# Computed band gap, ionisation energy and electron affinity of films that contain antimony

The table below lists the band gap, ionisation energy and electron affinity of 8 films that contain antimony. All values were calculated with revPBE in SIESTA 5.4.2. The calculations start from structures relaxed with another method, PBE.

\begin{tabular}{lrrrrr}
\hline
crystal & crystal structure & film & band gap (eV) & ionisation energy (eV) & electron affinity (eV) \\
\hline
BaCd2BiSb(11-20) & P3m1 & 9.9 Å & 0.61 & 3.388 & 2.778 \\
AlGaIn2Sb4(11-20) & R3m & 6.8 Å & 0.29 & 4.501 & 4.215 \\
Ga2SbAs(11-20) & R3m & 8.5 Å & 0.93 & 4.550 & 3.620 \\
Ga5Sb4As(100) & I-4m2 & 4.3 Å & 0.85 & 4.625 & 3.771 \\
AlGa2Sb2As(11-20) & P3m1 & 6.5 Å & 0.25 & 4.655 & 4.401 \\
Al4SbAsP2(11-20) & R3m & 10.1 Å & 0.46 & 4.740 & 4.275 \\
Ga3Sb2As(11-20) & P3m1 & 4.3 Å & 1.27 & 4.784 & 3.517 \\
Al4InSb5(11-20) & R3m & 4.5 Å & 1.48 & 4.845 & 3.360 \\
\hline
\end{tabular}

The electron affinity mostly falls as the band gap rises. Compare Ga2SbAs(11-20) with BaCd2BiSb(11-20). The band gap is 0.93 eV for Ga2SbAs(11-20) and 0.61 eV for BaCd2BiSb(11-20). The electron affinity, however, is 3.620 eV for Ga2SbAs(11-20) and 2.778 eV for BaCd2BiSb(11-20), so it is larger for Ga2SbAs(11-20). For the 4 crystals that contain aluminium, the mean electron affinity is 4.063 eV. It is 3.421 eV for all other crystals.